The table lists the density and volume per atom of 13 crystals of three elements, calculated with SevenNet-l3i5+D3(BJ) in SevenNet. The mean atomic mass was not calculated with the method above. It follows from the chemical formula.

```
crystal              density (g/cm³)  mean atomic mass (u)  volume per atom (Å³)
Si3GeO8 (Cmmm)                 4.779                 23.74                   8.2
Mg3BeTe4 (P-43m)               4.075                 74.04                  30.2
Cs3ZnCl5 (I4/mcm)              3.472                 71.26                  34.1
MgZn3S4 (Pmn2_1)               3.589                 43.59                  20.2
TaVO5 (P2/m)                   5.772                 44.56                  12.8
Ru2SiGe (P2_1)                 9.317                 75.71                  13.5
ZnSnO2 (P2_1/m)                6.116                 54.02                  14.7
Si5GeN8 (Pm)                   3.588                 23.22                  10.7
Na2HF (P4/mmm)                 2.174                 16.50                  12.6
TiSiO4 (Cmmm)                  4.229                 23.32                   9.2
Ti2SN2 (Cmc2_1)                3.063                 31.16                  16.9
RbTaO3 (P4mm)                  6.281                 62.88                  16.6
H2SeO4 (P2_12_12_1)            3.013                 20.71                  11.4
```

The mean atomic mass and the volume per atom tend to rise together: a higher mean atomic mass usually goes with a larger volume per atom. The tendency does not hold for Si3GeO8 and Na2HF. Although the mean atomic mass of Si3GeO8 is higher (23.74 u against 16.50 u), its volume per atom is smaller (8.2 Å³ against 12.6 Å³). On average, the volume per atom is 23.0 Å³ for the 3 crystals that contain zinc and 14.2 Å³ for the rest.